## Calculated values of electron affinity, minimum direct gap and ionisation energy for a set of films that contain potassium

The table below lists the electron affinity, minimum direct gap and ionisation energy of 12 films that contain potassium, all calculated with HSE06@PBE in GPAW. Structure relaxation was done in an earlier step, using PBEsol.

<table>
<tr><th>crystal</th><th>crystal structure</th><th>film</th><th>electron affinity (eV)</th><th>minimum direct gap (eV)</th><th>ionisation energy (eV)</th></tr>
<tr><td>KBrF6(11-20)</td><td>R-3</td><td>7.6 Å</td><td>4.261</td><td>5.239</td><td>9.5</td></tr>
<tr><td>K2GeF6(10-10)</td><td>P-3m1</td><td>9.7 Å</td><td>0.919</td><td>8.333</td><td>9.2</td></tr>
<tr><td>RbK2Cl3(110)</td><td>I4/mmm</td><td>6.3 Å</td><td>1.042</td><td>6.103</td><td>7.1</td></tr>
<tr><td>K2Na3Cl5(001)</td><td>–</td><td>14 Å, K at the surface</td><td>0.705</td><td>5.858</td><td>6.6</td></tr>
<tr><td>KI(001)</td><td>rock salt</td><td>17.5 Å</td><td>1.427</td><td>4.937</td><td>6.4</td></tr>
<tr><td>KInS2(110)</td><td>I-42d</td><td>5.1 Å</td><td>2.063</td><td>3.805</td><td>5.9</td></tr>
<tr><td>CsKCl2(110)</td><td>–</td><td>9 Å, Cs at the surface</td><td>0.743</td><td>5.085</td><td>5.8</td></tr>
<tr><td>K2Tl3I5(110)</td><td>–</td><td>15 Å, K at the surface</td><td>2.937</td><td>2.792</td><td>5.3</td></tr>
<tr><td>K3Na2Bi5S10(11-20)</td><td>–</td><td>10 Å, Na at the surface</td><td>3.482</td><td>1.732</td><td>5.2</td></tr>
<tr><td>KNa2H3S3(100)</td><td>–</td><td>11 Å, K at the surface</td><td>0.902</td><td>3.897</td><td>4.8</td></tr>
<tr><td>KMgAs(11-20)</td><td>P6_3mc</td><td>4.5 Å</td><td>1.828</td><td>1.596</td><td>3.4</td></tr>
<tr><td>K4ZnP2(11-20)</td><td>R-3m</td><td>5.6 Å</td><td>1.358</td><td>1.113</td><td>2.5</td></tr>
</table>

Of all entries, K4ZnP2(11-20) has the smallest minimum direct gap and K2GeF6(10-10) the largest, at 1.113 eV and 8.333 eV respectively. There is a general trend in the table for the minimum direct gap to be larger where the ionisation energy is higher.

An example that goes the other way: the ionisation energy of KBrF6(11-20) (9.5 eV) is higher than that of RbK2Cl3(110) (7.1 eV), and still KBrF6(11-20) has a smaller minimum direct gap, 5.239 eV compared with 6.103 eV. The mean minimum direct gap is 5.682 eV for the 3 crystals that contain chlorine and 3.716 eV for all the others.